## Table of minimum direct gap, volume per atom and formation energy for crystals that contain platinum

The table holds calculated minimum direct gap, volume per atom and formation energy. It covers 6 crystals that contain platinum. The method is AM05, and the program is VASP. Unlike the other columns, the mean atomic mass needs no calculation. It is fixed by the formula.

```
crystal         structure  minimum direct gap (eV)  volume per atom (Å³)  formation energy (eV/atom)  mean atomic mass (u)
Ti2Pt2SiGe          P-4m2                    0.877                16.892                     -0.9274                    98
Ti4PdPt3Ge4         P-43m                    0.860                17.143                     -0.8168                    98
Zr4PdPt3Ge4         P-43m                    1.008                19.063                     -0.9609                   112
ScPtSb       half-Heusler                    0.932                20.913                     -1.1679                   121
YPtSb        half-Heusler                    0.387                23.146                     -1.2110                   135
Hf4PdPt3Ge4         P-43m                    0.929                18.743                     -0.9246                   141
```

The minimum direct gap ranges from 0.387 eV for YPtSb to 1.008 eV for Zr4PdPt3Ge4. The minimum direct gaps and the mean atomic masses in this table are not clearly related. The mean minimum direct gap is 0.932 eV for the 3 crystals that contain palladium. For the remaining crystals it is 0.732 eV. In Ti4PdPt3Ge4 0.860 eV, Zr4PdPt3Ge4 1.008 eV, Hf4PdPt3Ge4 0.929 eV, one element goes down its group of the periodic table. The minimum direct gap rises and falls along the series.